We report the band gap, mean nearest-neighbour distance and density of 19 crystals of space group Cmcm. All values were computed with r2SCAN in VASP.

```
crystal    band gap (eV)  mean nearest-neighbour distance (Å)  density (g/cm³)
PbZrO3              2.54                                2.192              8.1
CaTi2O5             3.33                                1.865              3.0
TaNbSe5             0.00                                2.437              4.0
Sr3Sn2O7            3.10                                2.157              5.9
TiNi                0.00                                2.518              6.5
ZnPtO3              1.52                                2.023              9.9
CoSO4               1.56                                1.561              3.9
Al3NiCuRu           0.00                                2.467              6.5
CaPtO3              1.57                                2.087              8.2
KI                  4.21                                3.520              3.3
SrZrO3              4.07                                2.197              5.4
AgCl                0.96                                2.732              5.8
CsLuCdS3            3.24                                2.708              5.1
CsAg2Br3            2.61                                2.868              4.7
NaHg                0.00                                3.078              7.4
Ge3Sn               0.00                                2.499              5.4
LaY2TaO7            4.12                                2.100              6.7
YAl2Ni              0.00                                2.537              4.7
MoSi2               0.00                                2.580              6.2
```

The table gives no clear link between the band gap and the density.